**Point defects in crystals that contain oxygen: calculated maximum atomic spin moment and gap between filled and empty levels**

Calculations with PBEsol+D3(BJ) in VASP 6.6.1 provide the maximum atomic spin moment and gap between filled and empty levels of the 8 point defects in crystals that contain oxygen compiled below. The crystal structures had been relaxed beforehand with r2SCAN.

```
crystal   crystal structure                        defect  max. spin moment of an atom (μB)  gap between filled and empty levels (eV)
BeTeO4                  I-4  Te vacancy, cell of 29 atoms                              0.39                                     1.035
MgO                wurtzite                       6.25% N                              0.50                                     0.490
MgO2                   Pa-3                       12.5% B                              0.25                                     0.336
CO2                P4_12_12                      12.5% Sb                              0.24                                     0.297
MgZn2O3                Pmm2                      12.5% Ag                              0.28                                     0.000
PbO2                   Pa-3     N-doped, cell of 48 atoms                              0.61                                     0.000
InGaZnO4                R3m     P-doped, cell of 28 atoms                              0.26                                     0.000
SiGe3O8                  C2    In-doped, cell of 24 atoms                              0.23                                     0.000
```

N-doped PbO2 has the largest maximum atomic spin moment in the table (0.61 μB), and In-doped SiGe3O8 the smallest maximum atomic spin moment (0.23 μB). Sorting the crystals by gap between filled and empty levels does not produce any clear ordering in maximum atomic spin moment.